The table below collects the density of states near the Fermi level and work function for 8 films with (11-20) faces, computed with LDA in GPAW. Before any of these calculations, the crystal structures had been relaxed with r2SCAN, which is another method.

| crystal | crystal structure | film | DOS within 0.2 eV of the Fermi level (states/eV per atom) | work function (eV) |
|---|---|---|---|---|
| PtRu(11-20) | WC type | 4.1 Å | 1.823 | 5.40 |
| MoP(11-20) | WC type | 6.4 Å | 0.796 | 4.82 |
| ZrBeB(11-20) | P-6m2 | 6.8 Å | 0.611 | 3.86 |
| HfB2(11-20) | P6/mmm | 7.8 Å | 0.463 | 4.53 |
| Si3Ge4C(11-20) | P3m1 | 5.6 Å | 0.248 | 4.88 |
| TaB2(11-20) | P6/mmm | 6.2 Å | 0.227 | 5.15 |
| Ag2F(11-20) | CdI2 type | 5.9 Å | 0.176 | 5.10 |
| Si3C(11-20) | P3m1 | 8.5 Å | 0.156 | 4.87 |

As for density of states near the Fermi level and work function, I can't see a clear link between them in these numbers. On average, the 3 crystals that contain boron come to a work function of 4.51 eV, while the remaining crystals average 5.01 eV.